Calculated gap between filled and empty levels and maximum atomic spin moment for point defects in crystals that contain tantalum

Calculations with r2SCAN in GPAW supplied the gap between filled and empty levels and maximum atomic spin moment shown for the 10 point defects in crystals that contain tantalum in this table.

| crystal | crystal structure | defect | gap between filled and empty levels (eV) | max. spin moment of an atom (μB) |
|---|---|---|---|---|
| Cs3TaO8 | I-42m | F-doped, cell of 24 atoms | 1.04 | 0.32 |
| YTaO4 | P2/c | Y-on-Ta antisite, cell of 24 atoms | 0.77 | 0.38 |
| YScTa2O8 | P2 | H interstitial, cell of 25 atoms | 0.65 | 0.33 |
| Ta3NbN4O4 | Cm | 8.33% C | 0.64 | 0.19 |
| TaCu3S4 | P-43m | H interstitial, cell of 33 atoms | 0.63 | 0.39 |
| LuYTa2O8 | C2 | H interstitial, cell of 25 atoms | 0.48 | 0.47 |
| La2TaNbO8 | P2 | Ta interstitial, cell of 25 atoms | 0.24 | 0.41 |
| Sc2TaNbO8 | P2 | Nb interstitial, cell of 25 atoms | 0.13 | 0.90 |
| TaInO4 | P2/c | 25% Zn | 0.00 | 0.09 |
| Rb3TaO8 | I-42m | Rb vacancy (12-fold site), cell of 23 atoms | 0.00 | 0.09 |

Plotted against each other, the maximum atomic spin moment and the gap between filled and empty levels of these crystals scatter without a clear trend.